Here we compare 8 crystals of space group Pm-3m. For each one the table gives the volume per atom, entropy at 298 K and bulk modulus. The values come from PET-OMAD-S calculations in UPET 0.3.1.

| crystal | volume per atom (Å³) | entropy at 298 K (J/(K·mol of atoms)) | bulk modulus (GPa) |
|---|---|---|---|
| Rb4BrCl3 | 36.40 | 49.9 | 15.4 |
| KNa3Br4 | 28.80 | 46.4 | 19.6 |
| La3YSe4 | 26.27 | 40.6 | 64.1 |
| Na8Se3S | 25.23 | 36.5 | 26.3 |
| CdPb3F8 | 15.98 | 35.3 | 80.8 |
| HfNb3C4 | 11.29 | 19.1 | 264.1 |
| ZrTa3C4 | 11.29 | 20.5 | 283.1 |
| Ti3GaN4 | 9.36 | 15.5 | 312.6 |

As a rule, a larger volume per atom comes with a higher entropy at 298 K. The rule is a tendency, not a law. The entropy at 298 K of Rb4BrCl3 is 49.9 J/(K·mol of atoms). This is the highest value here. The lowest value belongs to Ti3GaN4, at 15.5 J/(K·mol of atoms).